### Point defects in crystals that contain niobium and their calculated change in volume per atom and distance to the site's neighbours

Here we collect 13 point defects in crystals that contain niobium together with their change in volume per atom and distance to the site's neighbours. Every value was calculated with r2SCAN, using VASP.

| crystal | crystal structure | defect | change in volume (%) | mean distance to neighbours (Å) |
|---|---|---|---|---|
| Nb3Sn | Pm-3n | 16.7% Zr | 2.874 | 3.13 |
| Nb3Pt | Pm-3n | Ta-doped, cell of 32 atoms | -0.006 | 3.00 |
| Ti2TaNbRu4 | P4/mmm | 25% Hf | 1.793 | 2.74 |
| Nb4As3P | C2 | Se-doped, cell of 32 atoms | 0.022 | 2.61 |
| NbAs | I4_1md | P-doped, cell of 36 atoms | -0.520 | 2.58 |
| NbS | WC type | 5.56% Ta | -0.076 | 2.51 |
| NbCr2 | cubic Laves | Cu-doped, cell of 24 atoms | -0.067 | 2.50 |
| Ba2NbFeO6 | P4/mmm | 4.17% Cl | 4.788 | 2.44 |
| Ti2Ta2NbC5 | R3m | 20% N | -0.798 | 2.25 |
| TiNbCN | R3m | Mo-doped, cell of 28 atoms | 0.434 | 2.20 |
| TaNbO5 | P2_1/m | 10% N | 1.105 | 2.09 |
| Ta3NbN4O4 | Cm | 25% C | 2.397 | 2.01 |
| TiNbO4 | Imm2 | 25% N | -1.491 | 1.97 |

If we sort the crystals by distance to the site's neighbours, their change in volume per atom follows no clear pattern. The change in volume per atom ranges from -1.491 % for TiNbO4 with 25% N up to 4.788 % for Ba2NbFeO6 with 4.17% Cl.